### Progress table: mean nearest-neighbour distance, surface energy and band gap of films with (11-20) faces

I have now computed mean nearest-neighbour distance, surface energy and band gap for 9 films with (11-20) faces with PBE+D3(BJ), running SIESTA, and the results are collected in the following table.

```
crystal         crystal structure   film  mean nearest-neighbour distance (Å)  surface energy (J/m²)  band gap (eV)
ZnHgSeS(11-20)               P3m1  4.1 Å                               2.3944                  0.410          2.378
CdHgS2(11-20)                P3m1  6.3 Å                               2.5234                  0.483          1.830
Ag2BrCl(11-20)               R-3m  7.9 Å                               2.7027                  0.517          1.290
CdZnS2(11-20)                 R3m  4.0 Å                               2.3466                  0.532          2.615
MgCdSeS(11-20)               P3m1  4.2 Å                               2.4657                  0.552          2.905
Li3As(11-20)               P6/mmm  4.5 Å                               2.4096                  0.650          1.236
KCaCO3F(11-20)              P-6m2  7.6 Å                               1.7851                  0.699          4.236
ZnCdO2(11-20)                 R3m  5.0 Å                               1.9776                  1.142          1.201
Al2PN(11-20)                  R3m  5.2 Å                               1.9853                  1.171          0.811
```

I see a general tendency for a larger mean nearest-neighbour distance to go with a lower surface energy. I note an exception in Ag2BrCl(11-20) compared with ZnHgSeS(11-20): its mean nearest-neighbour distance is larger (2.7027 Å versus 2.3944 Å), while its surface energy is higher (0.517 J/m² versus 0.410 J/m²).